Computed values of band gap, density and volume per atom in crystals of two elements

The workflow computed band gap, density and volume per atom for 17 crystals of two elements. It used r2SCAN0 as the method and VASP as the program. The results are collected in the following table. Unlike the other values, the mean atomic mass requires no calculation. The formula determines it.

| crystal | structure | mean atomic mass (u) | band gap (eV) | density (g/cm³) | volume per atom (Å³) |
|---|---|---|---|---|---|
| AgBr | rock salt | 93.9 | 3.07 | 6.440 | 24.21 |
| AgCl | CsCl type | 71.7 | 3.12 | 6.079 | 19.58 |
| CdTe | zinc blende | 120.0 | 2.46 | 5.710 | 34.90 |
| GaSb | zinc blende | 95.7 | 1.99 | 5.667 | 28.05 |
| AgI | zinc blende | 117.4 | 3.44 | 5.481 | 35.57 |
| ZrSe2 | CdI2 type | 83.1 | 1.86 | 5.383 | 25.62 |
| BaTe | rock salt | 132.5 | 3.20 | 4.991 | 44.08 |
| CsI | CsCl type | 129.9 | 5.87 | 4.409 | 48.92 |
| CaSe | rock salt | 59.5 | 4.00 | 3.782 | 26.13 |
| NaI | CsCl type | 74.9 | 4.38 | 3.773 | 32.98 |
| ZrS2 | CdI2 type | 51.8 | 2.60 | 3.767 | 22.83 |
| KI | rock salt | 83.0 | 6.00 | 3.126 | 44.09 |
| SrCl2 | fluorite | 52.8 | 7.67 | 3.101 | 28.30 |
| CaO | P6_3/mmc | 28.0 | 5.52 | 2.845 | 16.37 |
| KBr | rock salt | 59.5 | 6.67 | 2.749 | 35.94 |
| KI | zinc blende | 83.0 | 5.85 | 2.210 | 62.38 |
| K2S | antifluorite | 36.8 | 4.19 | 1.803 | 33.84 |

The highest density in the table is that of AgBr, 6.440 g/cm³. The lowest is that of K2S, 1.803 g/cm³. As a rule, the density is lower in crystals whose band gap is larger.

Compare KI (rock salt) with K2S. The band gap is 6.00 eV for KI (rock salt) and 4.19 eV for K2S, so it is larger for KI (rock salt). The density is 3.126 g/cm³ for KI (rock salt) and 1.803 g/cm³ for K2S, which is higher for KI (rock salt). Another exception is AgBr compared with ZrSe2. AgBr has the larger band gap, at 3.07 eV against 1.86 eV. Its density is nonetheless higher, at 6.440 g/cm³ against 5.383 g/cm³. For CsI the band gap is 5.87 eV, and for KI (zinc blende) it is 5.85 eV. These are close. The density is 4.409 g/cm³ and 2.210 g/cm³, which is a clear difference. The mean density is 2.472 g/cm³ for the 4 crystals that contain potassium and 4.725 g/cm³ for all others.